## Calculated minimum direct gap and volume per atom of crystals of two elements

The minimum direct gap and volume per atom of 17 crystals of two elements appear in the table that follows. They come from calculations with revTPSS, carried out in VASP. We should add that the mean atomic mass comes from the formula of each crystal rather than from the calculations.

```
crystal              minimum direct gap (eV)  mean atomic mass (u)  volume per atom (Å³)
MgF2 (fluorite)                          7.2                 20.77                  10.0
SiO2 (rutile)                            5.5                 20.03                   7.9
ZrO2 (I4_1/amd)                          4.2                 41.07                  14.5
Si3N4 (Fd-3m)                            3.4                 20.04                   8.3
BAs (zinc blende)                        3.3                 42.87                  13.7
K2Te (antifluorite)                      2.5                 68.60                  46.7
BaS (rock salt)                          2.4                 84.70                  33.1
AlSb (zinc blende)                       1.8                 74.37                  29.5
ScN (P6_3/mmc)                           1.2                 29.48                  13.6
TeSe2 (P4_32_12)                         1.0                 95.18                  30.9
WS3 (P4/ncc)                             1.0                 70.00                  26.0
CdTe (zinc blende)                       0.9                120.00                  35.2
SnO2 (P4_2/mnm)                          0.9                 50.24                  12.5
AlP (R-3m)                               0.8                 28.98                  21.2
SiGe (R-3m)                              0.6                 50.36                  21.5
CuBr (zinc blende)                       0.6                 71.72                  22.8
PtS (P4_2/mmc)                           0.5                113.57                  18.6
```

No crystal in the table exceeds the volume per atom of K2Te, which is 46.7 Å³, and none falls below that of SiO2, which is 7.9 Å³. As a general tendency, where the volume per atom is larger, the mean atomic mass is higher too.

Compare K2Te with PtS: K2Te has the larger volume per atom, 46.7 Å³ as against 18.6 Å³, and yet its mean atomic mass (68.60 u) is lower than that of PtS (113.57 u). Comparing AlP with SnO2 gives another exception. Although AlP has the larger volume per atom, at 21.2 Å³ against 12.5 Å³, its mean atomic mass of 28.98 u is lower than the 50.24 u found for SnO2. Taking the 3 crystals that contain tellurium on their own, we find a mean volume per atom of 37.6 Å³. For the remainder the mean is 18.1 Å³.